Listed here are 9 point defects in crystals that contain tin with their maximum atomic spin moment and change in volume per atom. The values were calculated with PBEsol, using VASP 6.6.1.

```
crystal     crystal structure                                             defect  max. spin moment of an atom (μB)  change in volume (%)
Si2GeSnO8                  Pm                                            12.5% N                              0.55                   1.8
Si3Ge2SnN8                 Pm                                            6.25% C                              0.36                   1.5
SnSiO4                P-42_1m                                            6.25% N                              0.47                   0.9
SnC                    P6_3mc  6.25% V, +0.8% biaxial strain in the (0001) plane                              0.88                  -0.9
MgZnSn4O10               Amm2                                               5% N                              0.35                   0.2
Co2AuSn                 P-6m2                                           12.5% Pd                              1.20                  -0.6
AuSn                NiAs type                         Mo-doped, cell of 32 atoms                              2.33                  -0.9
K2SnBr6                P2_1/c                                           4.17% Se                              0.45                   0.0
SnO2                 P4_2/mnm                          P-doped, cell of 24 atoms                              0.35                   6.2
```

On the whole, the maximum atomic spin moment is smaller where the change in volume per atom is larger. One exception is Si2GeSnO8 with 12.5% N: its change in volume per atom of 1.8 % is larger than the 0.2 % of MgZnSn4O10 with 5% N, but its maximum atomic spin moment, 0.55 μB, is larger than that of MgZnSn4O10 with 5% N, 0.35 μB. A mean change in volume per atom of 2.3 % is found for the 4 crystals that contain oxygen, and one of -0.2 % for the remainder.